# Table of elastic constant C33 and Drude plasma energy for a set of crystals that contain tantalum

For 12 crystals that contain tantalum, the elastic constant C33 and Drude plasma energy have been calculated with PBEsol, using Quantum ESPRESSO. The results are collected in the table below.

\begin{tabular}{lrr}
\hline
crystal & C33 (GPa) & Drude plasma energy (eV) \\
\hline
Ta2NbCN2 (P-6m2) & 841.41 & 3.97 \\
TiTaC2 (P4/mmm) & 703.75 & 6.29 \\
HfTaC2 (P-3m1) & 682.25 & 5.00 \\
ZrTaC2 (P4/mmm) & 665.28 & 6.37 \\
TaSiC2 (R-3m) & 581.19 & 5.82 \\
TiTaC2 (R-3m) & 555.36 & 6.21 \\
ZrTaC2 (R-3m) & 525.26 & 6.09 \\
TaRe2 (CdI2 type) & 497.59 & 8.17 \\
TaNbC (P3m1) & 483.87 & 3.01 \\
TaP (WC type) & 448.90 & 2.12 \\
TaSi2 (I4/mmm) & 432.19 & 5.67 \\
TiTaMo (I4mm) & 260.92 & 5.53 \\
\hline
\end{tabular}

For these crystals, Drude plasma energy and elastic constant C33 appear to vary independently of each other. Of the crystals in the table, Ta2NbCN2 has the highest elastic constant C33, at 841.41 GPa, and TiTaMo the lowest, at 260.92 GPa.